For 13 crystals of space group P-6m2 that contain tin I computed longitudinal speed of sound, shear modulus and elastic constant C13 at the PET-OMAD-S level in UPET. The table gives the values.

| crystal | longitudinal speed of sound (km/s) | shear modulus (GPa) | C13 (GPa) |
|---|---|---|---|
| Sn2SbBr | 2.91 | 10.0 | 33.2 |
| Sn2SbCl | 3.09 | 10.2 | 36.1 |
| KSn2AsBr2 | 3.09 | 10.7 | 25.4 |
| Sn2SbI | 2.99 | 16.0 | 28.3 |
| Au2SnBi | 2.97 | 19.8 | 69.4 |
| InAg3Au3Sn | 3.18 | 20.2 | 94.8 |
| Pd2SnBi | 3.58 | 25.1 | 89.3 |
| SiSn | 4.61 | 29.6 | 28.0 |
| La2Cu2SnPb | 3.60 | 31.7 | 46.5 |
| Cu3AuSn4 | 3.72 | 33.1 | 57.8 |
| Zr4AlSn | 5.03 | 50.7 | 44.9 |
| Ti6ZnSn | 5.86 | 64.7 | 70.8 |
| Ta6AlSnC4 | 4.99 | 91.7 | 170.4 |

Crystals with a higher longitudinal speed of sound mostly have a higher shear modulus as well. This does not hold for Sn2SbCl and Au2SnBi. Although Sn2SbCl has the higher longitudinal speed of sound (3.09 km/s against 2.97 km/s), its shear modulus of 10.2 GPa is lower than that of Au2SnBi, 19.8 GPa.

Some of these crystals exist only on paper, and calculations like these do not show whether they can all be made.